### Crystals that contain selenium: calculated mean nearest-neighbour distance and density

The table lists the mean nearest-neighbour distance and density of 8 crystals that contain selenium, calculated at the r2SCAN level with GPAW 26.7.0.

| crystal | structure | mean nearest-neighbour distance (Å) | density (g/cm³) |
|---|---|---|---|
| SiSe2 | P3_121 | 2.2994 | 4.01 |
| GaSe | P6_3/mmc | 2.6585 | 5.02 |
| Ba2ScNbSe6 | Fm-3m | 2.7816 | 5.30 |
| GaInSe2 | I4/mcm | 2.6173 | 5.48 |
| In6Se7 | P2_1/m | 2.7234 | 6.05 |
| Sb8TeSe3 | P3m1 | 2.8967 | 6.24 |
| ZrHfSe4 | P-4m2 | 2.6648 | 6.78 |
| AgTeSe2 | I4/mmm | 2.8592 | 6.98 |

A higher density is, for the most part, accompanied by a larger mean nearest-neighbour distance. A counterexample is given by ZrHfSe4 and Ba2ScNbSe6. With a density of 6.78 g/cm³, ZrHfSe4 exceeds Ba2ScNbSe6 (5.30 g/cm³) in this respect, but its mean nearest-neighbour distance, 2.6648 Å, is smaller than the 2.7816 Å found for Ba2ScNbSe6. Among the crystals considered, AgTeSe2 has the highest density (6.98 g/cm³), while SiSe2 has the lowest (4.01 g/cm³).